The values of net spin moment per atom, density and volume per atom shown here for 7 crystals that contain vanadium come from PBE+D3(BJ) calculations carried out in VASP. The mean atomic mass is not a calculated result. It follows directly from the chemical formula.

| crystal | structure | net moment per atom (μB) | mean atomic mass (u) | density (g/cm³) | volume per atom (Å³) |
|---|---|---|---|---|---|
| VI2 | CdI2 type | 1.0 | 102 | 5.50 | 30.7 |
| VAlAs2I2 | Cm | 0.1 | 80 | 5.13 | 26.0 |
| VAlAs2I2 | Amm2 | 0.0 | 80 | 5.31 | 25.1 |
| VSe2 | P6_3/mmc | 0.3 | 70 | 6.03 | 19.2 |
| ZrHfV2S8 | P2/m | 0.2 | 52 | 4.63 | 18.8 |
| VMo3Se3S5 | P3m1 | 0.1 | 61 | 5.66 | 18.0 |
| V2Mo2Se3S5 | P3m1 | 0.1 | 58 | 5.36 | 17.8 |

The volume per atom ranges from 17.8 Å³ for V2Mo2Se3S5 up to 30.7 Å³ for VI2. A higher mean atomic mass tends to go with a larger volume per atom, although not in every case.

Comparing VMo3Se3S5 and ZrHfV2S8 shows an exception. The mean atomic mass is higher for VMo3Se3S5 (61 u) than for ZrHfV2S8 (52 u). The volume per atom, however, is smaller for VMo3Se3S5 (18.0 Å³) than for ZrHfV2S8 (18.8 Å³). The 3 crystals that contain iodine have a mean volume per atom of 27.3 Å³, compared with 18.4 Å³ for the rest. It should be kept in mind that this sort of calculation does not establish whether the crystals can be made, and some are purely hypothetical.